For 14 sheets that contain tellurium, the band gap and mean nearest-neighbour distance were calculated with VASP 6.6.1 at the r2SCAN level and are given in the table.

```
crystal       band gap (eV)  mean nearest-neighbour distance (Å)
GaSnBiTe4              0.00                                2.992
ScGaGeTe4              0.00                                2.841
GaIn3Te3Se             1.29                                2.698
ReWTe4                 0.00                                2.695
Sn3Te2S4               1.08                                2.642
Al3GaTe4               1.64                                2.587
W2MoTe3Se2S            1.34                                2.553
Al3In3Te2Se4           1.96                                2.534
WTeS                   1.26                                2.528
Al5GaTe3Se3            2.15                                2.506
W2MoTeSe3S2            1.59                                2.490
W3TeSe2S3              1.71                                2.469
W2MoTeSe2S3            1.60                                2.465
Ga6TeSe5               2.24                                2.457
```

GaIn3Te3Se and ReWTe4 differ little in mean nearest-neighbour distance (2.698 Å against 2.695 Å) but clearly in band gap (1.29 eV against 0.00 eV). For most crystals in the table, a larger mean nearest-neighbour distance corresponds to a smaller band gap. One exception is Al3GaTe4. Its mean nearest-neighbour distance is larger than that of WTeS (2.587 Å against 2.528 Å), but its band gap, 1.64 eV, is larger than that of WTeS, 1.26 eV. Al3In3Te2Se4 and W2MoTeSe3S2 also deviate from the trend: Al3In3Te2Se4 has the larger mean nearest-neighbour distance (2.534 Å against 2.490 Å), but its band gap is larger (1.96 eV against 1.59 eV). For the 8 crystals that contain selenium, the mean band gap is 1.74 eV. The rest have a mean of 0.66 eV.